Calculated electron affinity, minimum direct gap and ionisation energy of films that contain magnesium

The table below lists the electron affinity, minimum direct gap and ionisation energy of 17 films that contain magnesium. I calculated all values with HSE06@PBE in GPAW. I took crystal structures that had already been relaxed with r2SCAN.

```
crystal           crystal structure    film  electron affinity (eV)  minimum direct gap (eV)  ionisation energy (eV)
KMgBi(100)                   P4/nmm   4.9 Å                   2.119                     1.20                    3.32
Mg2Si(111)             antifluorite  11.0 Å                   2.570                     1.84                    3.57
MgPb2Te2Se(110)                I4mm  12.6 Å                   3.692                     1.79                    4.69
SrMgSe2(110)                 P4/mmm  11.8 Å                   3.080                     2.01                    5.09
MgSnAs2(110)                  I-42d   6.5 Å                   4.436                     1.16                    5.51
MgTe(10-10)                  P6_422   6.5 Å                   3.089                     2.96                    5.76
MgHgTeSe(11-20)                 R3m   6.7 Å                   3.632                     2.15                    5.78
MgCdHgTe3(010)                 Imm2   4.6 Å                   3.442                     2.38                    5.82
Mg2SeS(100)                    Pmmn   7.5 Å                   3.305                     2.53                    5.83
MgZn2Te3(11-20)                P3m1   8.7 Å                   3.097                     2.80                    5.89
Mg3ZnCd2Te6(010)                 Cm  13.6 Å                   3.446                     2.49                    5.93
MgCdTe2(11-20)                  R3m   9.2 Å                   3.409                     2.60                    6.01
Sr2MgWO6(100)                  I4/m   5.5 Å                   1.452                     4.64                    6.06
MgSiN2(010)                  Pna2_1  12.9 Å                   2.050                     4.56                    6.37
MgO(001)                  rock salt   6.3 Å                   1.436                     5.06                    6.50
MgCd2S3(010)                   Imm2   6.1 Å                   3.639                     3.15                    6.79
MgSe(11-20)                wurtzite  10.6 Å                   3.089                     3.73                    6.82
```

A larger minimum direct gap tends to come with a higher ionisation energy here, although the pattern is not strict. There are exceptions, such as MgTe(10-10) and Mg3ZnCd2Te6(010): MgTe(10-10) has the larger minimum direct gap (2.96 eV against 2.49 eV), yet its ionisation energy is lower (5.76 eV against 5.93 eV). Another pair that breaks the pattern is Mg2Si(111) and MgSnAs2(110). Of the two, Mg2Si(111) has the larger minimum direct gap (1.84 eV against 1.16 eV), but its ionisation energy of 3.57 eV is lower than the 5.51 eV found for MgSnAs2(110). The highest ionisation energy in the table belongs to MgSe(11-20) (6.82 eV), the lowest to KMgBi(100) (3.32 eV).